Minimum direct gaps of crystals that contain tellurium

The minimum direct gaps given here for 11 crystals that contain tellurium are calculated values (HSE06, the unnamed code). Prior to these calculations, the crystal structures were relaxed with r2SCAN. Values of the mean atomic mass were obtained from the formula, not from the calculations.

```
crystal      structure  mean atomic mass (u)  minimum direct gap (eV)
Zn2Cd3Te5          R3m                110.60                     1.60
TlAgTe           P-6m2                146.62                     0.84
CdPbTe2         Pmc2_1                143.70                     2.14
MgZn2Cd2Te5        R3m                101.79                     1.71
Ga2TeS2         I4_1md                 66.23                     3.17
Cd3Hg2Te5          R3m                137.64                     0.63
Mg2Cd2HgTe5        R3m                111.20                     1.29
Cd5Te2SeS2         R3m                 96.03                     0.86
La4TeSO4          Cmmm                 77.93                     3.42
ZnTe            P6_3mc                 96.49                     2.26
Ca4TeSe3         Pm-3m                 65.60                     2.79
```

Among the listed crystals, the minimum direct gap is largest for La4TeSO4 (3.42 eV) and smallest for Cd3Hg2Te5 (0.63 eV). In general, the minimum direct gap is smaller where the mean atomic mass is higher. One deviation concerns CdPbTe2 and Cd5Te2SeS2: with 143.70 u against 96.03 u, CdPbTe2 has the higher mean atomic mass, yet its minimum direct gap, 2.14 eV, is larger than the 0.86 eV of Cd5Te2SeS2. Cd5Te2SeS2 and ZnTe have nearly the same mean atomic mass (96.03 u and 96.49 u) but clearly different values of minimum direct gap (0.86 eV and 2.26 eV).

These results do not show that every listed crystal can be prepared. Some of the structures are hypothetical.